## Crystals that contain silicon, mean nearest-neighbour distance, Poisson's ratio and longitudinal speed of sound

Below are 9 crystals that contain silicon with their mean nearest-neighbour distance, Poisson's ratio and longitudinal speed of sound. I computed every value in UPET at the PET-OMat-S level. Calculations of this kind do not show whether all of these crystals can be made, and some of them exist only on paper.

| crystal | structure | mean nearest-neighbour distance (Å) | Poisson's ratio | longitudinal speed of sound (km/s) |
|---|---|---|---|---|
| SiGe5N8 | I-4 | 1.819 | 0.2645 | 7.99 |
| Si3Ge4SnC8 | Fmm2 | 1.955 | 0.1713 | 8.44 |
| Si4GeSnPbC5 | Cm | 1.989 | 0.2160 | 6.87 |
| Ti3NiSi8 | Pm-3m | 2.355 | 0.3714 | 6.29 |
| CoSi2 | I4/mmm | 2.365 | 0.3756 | 6.57 |
| CoPt6IrSi8 | Cm | 2.393 | 0.3122 | 4.99 |
| Nb3Ir3Si2GeSn | Pm | 2.501 | 0.4068 | 4.56 |
| SiGe3Sn2 | Cm | 2.528 | 0.2262 | 4.42 |
| ZrHfTi2Si4 | Pm | 2.538 | 0.2406 | 6.61 |

Crystals with a larger mean nearest-neighbour distance mostly have a lower longitudinal speed of sound. Against this tendency, the longitudinal speed of sound of ZrHfTi2Si4 (6.61 km/s) is higher than that of CoPt6IrSi8 (4.99 km/s), although ZrHfTi2Si4 has a larger mean nearest-neighbour distance (2.538 Å against 2.393 Å).